Calculations with r2SCAN, run in GPAW 26.7.0, gave the volume per atom, estimated Vickers hardness and density of 15 crystals that contain antimony, which are listed in the table. The mean atomic mass in the table was not a result of the calculations but followed from the formula of each crystal.

```
crystal     structure  volume per atom (Å³)  mean atomic mass (u)  estimated Vickers hardness (GPa)  density (g/cm³)
InAlSb2          P3m1                32.008                    96                              4.05              5.0
Ga2InSb3         P3m1                30.831                   103                              4.25              5.6
In4SbAs3        P-43m                29.966                   101                              3.94              5.6
Al3GaSb4           Pm                29.205                    80                              4.93              4.5
GaAlSb2           R3m                29.049                    85                              5.09              4.9
AlGa3Sb4        P-43m                28.906                    90                              5.19              5.2
Ga2InSb2P       I-4m2                27.642                    88                              4.92              5.3
Ga2SbAs         P-4m2                25.725                    84                              6.01              5.4
AlGa2SbAs2       P3m1                24.977                    73                              6.25              4.9
Ga3SbAs2        I-4m2                24.771                    80                              6.33              5.4
Ga4SbAs3        P-43m                24.294                    78                              6.51              5.3
AlGa2SbP2        P3m1                23.154                    58                              6.90              4.2
Ga3SbP2          P3m1                23.104                    65                              6.96              4.7
Ga3SbP2         I-4m2                23.054                    65                              7.04              4.7
AlB3Sb4          Amm2                20.824                    68                              9.31              5.4
```

On the whole, the volume per atom was smaller where the estimated Vickers hardness was higher, although the tendency was not strict. Against this tendency, GaAlSb2 had a higher estimated Vickers hardness than Ga2InSb2P (5.09 GPa against 4.92 GPa) but a volume per atom that was larger (29.049 Å³ against 27.642 Å³). Averaged over the 4 crystals that contain indium, the estimated Vickers hardness was 4.29 GPa. For the other crystals, the mean was 6.41 GPa. In this set, the estimated Vickers hardness was highest for AlB3Sb4, with 9.31 GPa, and lowest for In4SbAs3, with 3.94 GPa.